### Calculated values of electron affinity and mean nearest-neighbour distance for films that contain magnesium

We calculated the electron affinity and mean nearest-neighbour distance of 12 films that contain magnesium with PBEsol, running the unnamed code, and the values are set out in the table below.

\begin{tabular}{lrrrr}
\hline
crystal & crystal structure & film & electron affinity (eV) & mean nearest-neighbour distance (Å) \\
\hline
MgSiN2(11-20) & P3m1 & 7.7 Å & 3.08 & 1.770 \\
MgGeN2(11-20) & P3m1 & 6.4 Å & 3.97 & 1.849 \\
MgZn3O4(100) & – & 11 Å, Mg at the surface & 3.89 & 1.903 \\
MgZnO2(11-20) & P3m1 & 8.2 Å & 3.60 & 1.921 \\
Mg2ZnCdO4(11-20) & P3m1 & 5.0 Å & 3.84 & 1.938 \\
Mg3N2(10-10) & P6\_3/mmc & 6.0 Å & 2.97 & 2.035 \\
Mg2C(111) & antifluorite & 15.7 Å & 2.21 & 2.347 \\
Mg4Se3S(11-20) & P-6m2 & 6.7 Å & 3.23 & 2.516 \\
MgAg2GeTe4(100) & I-42m & 6.3 Å & 4.01 & 2.641 \\
MgZnHgTe3(11-20) & P3m1 & 4.5 Å & 3.35 & 2.643 \\
MgCdTe2(11-20) & P3m1 & 9.1 Å & 3.60 & 2.749 \\
MgTe(11-20) & NiAs type & 10.5 Å & 4.20 & 2.852 \\
\hline
\end{tabular}

Between the electron affinity and the mean nearest-neighbour distance, no clear relation could be made out for these crystals. Among the crystals of the table, MgTe(11-20) had the largest mean nearest-neighbour distance, at 2.852 Å, and MgSiN2(11-20) the smallest, at 1.770 Å.